We calculate the band gap on the k-point mesh and maximum atomic spin moment of 9 crystals of space group Cmc2_1 that contain oxygen with r2SCAN in VASP 6.6.1 and collect the values in the table below. Before these calculations, PBE+U relaxes the crystal structures. Gaps under 0.1 eV are given as zero.

\begin{tabular}{lrr}
\hline
crystal & gap on the k-point mesh (eV) & max. spin moment of an atom (μB) \\
\hline
VCd2BiO6 & 2.5 & 0.0 \\
ScVCd2O6 & 2.5 & 0.0 \\
Sr2NbVO7 & 2.0 & 0.0 \\
SrCrFeO4 & 0.8 & 3.8 \\
Ca2CrPO6 & 0.6 & 2.8 \\
CaV2Cd2O7 & 0.3 & 1.0 \\
SrMn4AlO7 & 0.2 & 4.5 \\
ScV3FeO8 & 0.0 & 3.9 \\
ScNb2Ni2O9 & 0.0 & 1.4 \\
\hline
\end{tabular}

In most pairs of crystals, the one with the larger maximum atomic spin moment has the smaller band gap on the k-point mesh. SrCrFeO4 and CaV2Cd2O7 go against this tendency: SrCrFeO4 has the larger maximum atomic spin moment (3.8 μB against 1.0 μB), yet its band gap on the k-point mesh is larger (0.8 eV against 0.3 eV). Of the crystals, 3 contain cadmium. Their mean maximum atomic spin moment is 0.3 μB, compared with 2.7 μB for the rest.